## Calculated work function and density of states near the Fermi level for films that contain titanium

We calculated the work function and density of states near the Fermi level for 8 films that contain titanium, using PBEsol in GPAW, and collected the results in the table that follows. Before any of this, the structures had been relaxed with a different method, r2SCAN.

```
crystal          crystal structure    film  work function (eV)  DOS within 0.2 eV of the Fermi level (states/eV per atom)
HfTiSiGe(010)               P2_1/m   3.7 Å                4.15                                                        1.1
ZrTi2(11-20)                 P-6m2   9.4 Å                4.23                                                        1.6
Ti2VN3(001)                 I4/mmm  18.8 Å                3.27                                                        0.5
TiAu4(100)                    I4/m   6.5 Å                5.04                                                        0.7
Ti3Sn(0001)               P6_3/mmc   9.4 Å                4.37                                                        1.5
TiTa2C3(001)                  Immm  18.7 Å                4.12                                                        0.3
HfTiSi2Ge2(110)               F222   8.6 Å                4.14                                                        0.6
Hf2TiC3(001)                I4/mmm  13.5 Å                4.13                                                        0.2
```

If you run down the column, TiAu4(100) has the largest work function at 5.04 eV, and Ti2VN3(001) has the smallest at 3.27 eV. There is a tendency here: where the work function is larger, the density of states near the Fermi level is usually higher too.

Compare TiAu4(100) with ZrTi2(11-20). The work function is larger for TiAu4(100) (5.04 eV against 4.23 eV), but the density of states near the Fermi level of TiAu4(100) is lower (0.7 states/eV per atom against 1.6 states/eV per atom). HfTiSiGe(010) and TiTa2C3(001) have nearly the same work function, 4.15 eV and 4.12 eV, yet their densities of states near the Fermi level are clearly apart, at 1.1 states/eV per atom and 0.3 states/eV per atom.